# Mean nearest-neighbour distance and minimum direct gap calculated for films that contain silicon

The table below gives the mean nearest-neighbour distance and minimum direct gap for 9 films that contain silicon. All values were obtained from PBE calculations carried out in the unnamed code.

```
crystal           crystal structure                    film  mean nearest-neighbour distance (Å)  minimum direct gap (eV)
Si2N2O(010)                  Cmc2_1                  11.1 Å                                1.660                     3.19
SiGeO4(001)                    P2_1                  14.3 Å                                1.654                     2.79
SiO2(001)                         –  8 Å, Si at the surface                                1.703                     2.43
SnSiO4(010)                    Cmmm                   9.8 Å                                1.863                     1.30
Mg2ZnSi3N6(010)                  Cm                   4.6 Å                                1.765                     1.21
ZnSiN2(11-20)                  P3m1                  13.8 Å                                1.777                     0.87
Si3GeSnC3(11-20)               P3m1                   6.8 Å                                1.951                     0.45
SnGeSiC(11-20)                  R3m                   7.5 Å                                2.061                     0.29
Si2GeC(110)                  Pmn2_1                  12.7 Å                                2.012                     0.23
```

Among the crystals considered, SnGeSiC(11-20) has the largest mean nearest-neighbour distance (2.061 Å), whereas SiGeO4(001) has the smallest mean nearest-neighbour distance (1.654 Å). A larger mean nearest-neighbour distance is, for most of the crystals, accompanied by a smaller minimum direct gap. This trend is not without exceptions. Si2N2O(010) has a larger mean nearest-neighbour distance than SiGeO4(001) (1.660 Å against 1.654 Å), yet its minimum direct gap is larger (3.19 eV against 2.79 eV).